### Calculated minimum direct gap and effective hole mass of crystals that contain chlorine

This table covers 8 crystals that contain chlorine. Its columns give the minimum direct gap and effective hole mass, computed with PBE using CP2K 2026.2. All structures had already been relaxed with PBEsol. The values here were calculated on those structures. The mean atomic mass is not a calculated result. It follows directly from the formula.

```
crystal        structure  mean atomic mass (u)  minimum direct gap (eV)  hole mass (mₑ)
Cs2Pb2IBr2Cl3       Pmm2                107.33                      1.5             0.2
In2AuCl3           P-3m1                 88.83                      1.3             0.6
Li2HCl              R-3m                 12.58                      4.1             0.8
CaSnPbCl6           P312                 64.30                      3.0             0.9
Li6ICl5             Cmmm                 28.82                      5.8             1.0
Li2AuCl3           P-3m1                 52.87                      1.9             1.2
Rb4HCl3           P4/mmm                 56.15                      3.6             1.9
Na4TlBrCl4          R-3m                 51.80                      3.9             4.3
```

Li6ICl5 has the largest minimum direct gap here, 5.8 eV. In2AuCl3 has the smallest, 1.3 eV. Put the mean atomic mass next to the minimum direct gap. Where the mean atomic mass is higher, the minimum direct gap is mostly smaller. Compare Cs2Pb2IBr2Cl3 with In2AuCl3. The mean atomic mass is 107.33 u for Cs2Pb2IBr2Cl3 and 88.83 u for In2AuCl3. The minimum direct gap is 1.5 eV for Cs2Pb2IBr2Cl3 and 1.3 eV for In2AuCl3. So here the trend breaks, since the minimum direct gap of Cs2Pb2IBr2Cl3 is larger.